Crystals of four elements: net spin moment per atom and volume per atom

This table brings together 8 crystals of four elements and reports their net spin moment per atom and volume per atom, which we compute with PBE+U in VASP. Unlike the other columns, the mean atomic mass needs no calculation, since the formula fixes it.

```
crystal               net moment per atom (μB)  mean atomic mass (u)  volume per atom (Å³)
KLi3Fe4F12 (Pm)                           0.00                 25.56                 12.35
Sr2GdAu8Sn3 (Pnnm)                        0.52                161.74                 23.60
Rb2MnPd3O6 (R-3m)                         0.00                 53.43                 17.54
Mg2Co2Ir2O9 (P-3c1)                       0.13                 46.33                 10.56
EuMn6Ga2Sn4 (P6/mmm)                      0.60                 84.30                 17.46
Cr3CoAg4O8 (C2/m)                         0.19                 48.40                 12.20
Mg3CrB2O8 (Pc)                            0.14                 19.61                  9.75
Sr5Mn2InO10 (I4/mmm)                      0.39                 45.71                 14.34
```

On the whole, the mean atomic mass grows with the volume per atom: where the volume per atom is larger, the mean atomic mass is mostly higher too. KLi3Fe4F12 and Mg2Co2Ir2O9 run against this trend: KLi3Fe4F12 has the larger volume per atom (12.35 Å³ against 10.56 Å³), yet its mean atomic mass is lower, 25.56 u against 46.33 u. Averaged over the 5 crystals that contain oxygen, the volume per atom comes to 12.88 Å³, compared with 17.80 Å³ for the rest. The volume per atom ranges from 9.75 Å³ for Mg3CrB2O8 to 23.60 Å³ for Sr2GdAu8Sn3.